# Table of Young's modulus and elastic constant C12 for crystals that contain platinum

Calculated Young's modulus and elastic constant C12 for 12 crystals that contain platinum. Method PET-OMat-S, program UPET 0.3.1.

| crystal | structure | Young's modulus (GPa) | C12 (GPa) |
|---|---|---|---|
| Rb2PtCl6 | Fm-3m | 19 | 9.0 |
| Y2Pt2SiTe | R3m | 85 | 71.4 |
| AlGaPt | R-3m | 69 | 93.2 |
| Co2NiPtSi8 | R3m | 128 | 108.8 |
| Ti6PdPt | P4/mmm | 71 | 113.1 |
| Zr2AgPt | P4/mmm | 46 | 128.4 |
| Al3NiPtRh | P4mm | 153 | 143.8 |
| FeNi2Pt | P-3m1 | 192 | 151.8 |
| Fe6Co6NiPt | P4mm | 168 | 152.1 |
| FePdPt2 | P4/mmm | 197 | 157.0 |
| NiPtSi | P3m1 | 152 | 157.1 |
| AlNi6Pt | P4/mmm | 218 | 159.8 |

The highest Young's modulus belongs to AlNi6Pt (218 GPa) and the lowest to Rb2PtCl6 (19 GPa). In most rows a higher elastic constant C12 goes with a higher Young's modulus. Zr2AgPt vs Y2Pt2SiTe: the elastic constant C12 of Zr2AgPt is higher (128.4 GPa vs 71.4 GPa), its Young's modulus lower (46 GPa vs 85 GPa). Contrary to the trend. One more deviation concerns NiPtSi and FeNi2Pt. Of the two, NiPtSi has the higher elastic constant C12, 157.1 GPa to 151.8 GPa. Its Young's modulus (152 GPa) is nevertheless lower than that of FeNi2Pt (192 GPa). Crystals that contain nickel: 6, mean Young's modulus 168 GPa. All others: mean 81 GPa.